**Calculated values of change in volume per atom, distance to the site's neighbours and maximum gap near the Fermi level for germanium-doped crystals**

The table below lists 8 germanium-doped crystals together with their change in volume per atom, distance to the site's neighbours and maximum gap near the Fermi level, all of which were calculated with PBE in VASP 6.6.1.

```
crystal    crystal structure                      defect  change in volume (%)  mean distance to neighbours (Å)  max. gap near the Fermi level (eV)
CsAlH4                  Pnma  Ge-doped, cell of 24 atoms                 -0.79                           1.6570                               3.114
AlGaSbAs                 R3m  Ge-doped, cell of 28 atoms                 -0.04                           2.4879                               0.361
LiInTl2F6              Fm-3m  Ge-doped, cell of 40 atoms                  0.15                           1.8460                               3.893
Al5AsP4                  I-4  Ge-doped, cell of 40 atoms                  0.28                           2.4640                               1.391
Al5As4P                 Imm2  Ge-doped, cell of 30 atoms                  0.34                           2.4667                               1.093
AlP                 wurtzite  Ge-doped, cell of 36 atoms                  0.92                           2.4622                               1.586
ZnSiN2                Pna2_1  Ge-doped, cell of 32 atoms                  1.34                           1.8627                               3.064
Al2GaAs2P                 Pm  Ge-doped, cell of 24 atoms                  1.47                           2.4737                               0.885
```

- On the whole, the maximum gap near the Fermi level and the distance to the site's neighbours move in opposite directions: where the maximum gap near the Fermi level is larger, the distance to the site's neighbours is mostly smaller, with some exceptions.
- A counterexample is provided by Ge-doped LiInTl2F6, whose maximum gap near the Fermi level of 3.893 eV is larger than the 3.114 eV of Ge-doped CsAlH4, while its distance to the site's neighbours (1.8460 Å) is nevertheless larger than the 1.6570 Å of Ge-doped CsAlH4.
- Ge-doped LiInTl2F6 stands out with a maximum gap near the Fermi level of 3.893 eV, the largest in the table, while the maximum gap near the Fermi level of Ge-doped AlGaSbAs, at 0.361 eV, is the smallest.
- A mean maximum gap near the Fermi level of 0.932 eV is found for the 4 crystals that contain arsenic, against 2.914 eV for all the rest.